**Comparing band gaps across crystals of space group Cm**

I calculated the band gaps of 9 crystals of space group Cm with HSE06. The program used was VASP. The results are collected in the table. These calculations start from structures that had already been relaxed with PBE. Unlike the other values, the mean atomic mass is not a result of the calculations. It is taken from the formula.

```
crystal      band gap (eV)  mean atomic mass (u)
Sc2AlGaO6             4.54                  28.3
B5SbP6                0.00                  30.1
ScInS3                2.04                  51.2
ZrHf2TiO8             3.58                  52.0
Ga5As2PN2             0.00                  55.7
Ga4AsP3               2.06                  55.8
ZrHfPb2O6             4.13                  78.0
HfSnC2                2.64                  80.3
ScSb3Te3Se3           1.06                 103.0
```

The band gap does not show a clear connection to the mean atomic mass here. I split the table into two groups. The 3 crystals that contain oxygen have a mean band gap of 4.08 eV. For the rest, the mean is 1.30 eV.